Listed here are 6 films that contain arsenic with their ionisation energy, minimum direct gap and electron affinity, all calculated at the revPBE level using VASP. The crystal structures had been relaxed beforehand with PBE.

```
crystal            crystal structure                    film  ionisation energy (eV)  minimum direct gap (eV)  electron affinity (eV)
In6BiSb2AsP2(100)                  –  9 Å, Bi at the surface                    4.14                      0.3                   3.842
In3SbAsP(100)                      –  9 Å, As at the surface                    4.61                      0.6                   3.989
In5Sb2As3(100)                  Imm2                   9.0 Å                    4.68                      0.8                   3.889
Al5AsP4(100)                     I-4                  13.2 Å                    4.98                      1.0                   4.475
AlIn2As2P(11-20)                P3m1                   8.4 Å                    5.09                      1.3                   3.805
AlGa2As2P(100)                  Imm2                   8.0 Å                    5.14                      1.4                   3.936
```

At the top end, Al5AsP4(100) reaches an electron affinity of 4.475 eV, and at the bottom end AlIn2As2P(11-20) has 3.805 eV. In this table there is no clear relation between electron affinity and ionisation energy.